**Formation energy and volume per atom of crystals that contain tin**

The table below lists the formation energy and volume per atom of 8 crystals that contain tin, as calculated with PBE in GPAW 26.7.0. The mean atomic mass is taken from the chemical formula and does not depend on the calculations.

```
crystal	structure	mean atomic mass (u)	formation energy (eV/atom)	volume per atom (Å³)
Ge3Sn7C2	P3m1	89	0.507	28.724
SiGe4Sn3C2	Cm	70	0.462	21.234
ZnSn3O4	P4/mmm	61	-0.956	18.146
Ga2Ni3Sn2	C2/m	79	-0.273	16.687
Si5Ge2SnC4	Pmm2	38	0.319	14.597
SrSc2SnO6	R32	39	-2.679	13.247
Mg4SnPbO8	F-43m	39	-2.073	11.961
SnC3	R3m	39	1.491	11.091
```

Comparing the columns shows that a higher mean atomic mass mostly accompanies a larger volume per atom, even if the pattern has exceptions. One exception is Si5Ge2SnC4 compared with Mg4SnPbO8. Although the volume per atom of Si5Ge2SnC4 is larger, at 14.597 Å³ against 11.961 Å³, its mean atomic mass of 38 u is lower than the 39 u of Mg4SnPbO8. Because PBE usually gives slightly larger volumes than measured, the densities obtained with it are slightly too low. It should be kept in mind that these results do not show whether the crystals can all be made, as some are purely theoretical.